Table of minimum direct gaps for crystals of space group P3m1

For 10 crystals of space group P3m1, the table gives the minimum direct gaps as calculated with r2SCAN+rVV10 in VASP 6.6.1. The crystal structures had been relaxed with PBE+D3(BJ) beforehand. The column of mean atomic mass is derived from the formula and is not a result of the calculations.

| crystal | minimum direct gap (eV) | mean atomic mass (u) |
|---|---|---|
| CdIBr | 2.67 | 106.40 |
| W3MoSe7S | 1.25 | 102.69 |
| WMoTe2S2 | 1.42 | 99.85 |
| Mo2Te2SeS | 0.39 | 93.02 |
| GaIn3Se3S | 0.84 | 85.39 |
| TiSnSe3S | 0.45 | 72.59 |
| ZrHfSnS6 | 1.82 | 64.53 |
| Zr2SeS3 | 1.32 | 59.60 |
| Al4Te2SeS | 1.73 | 59.27 |
| MoSnTeO8 | 2.06 | 42.75 |

The minimum direct gap ranges from 0.39 eV for Mo2Te2SeS to 2.67 eV for CdIBr. In this table, the minimum direct gap and the mean atomic mass show no clear relation. Averaged over the 6 crystals that contain selenium, the minimum direct gap is 1.00 eV. Averaged over the others, it is 1.99 eV.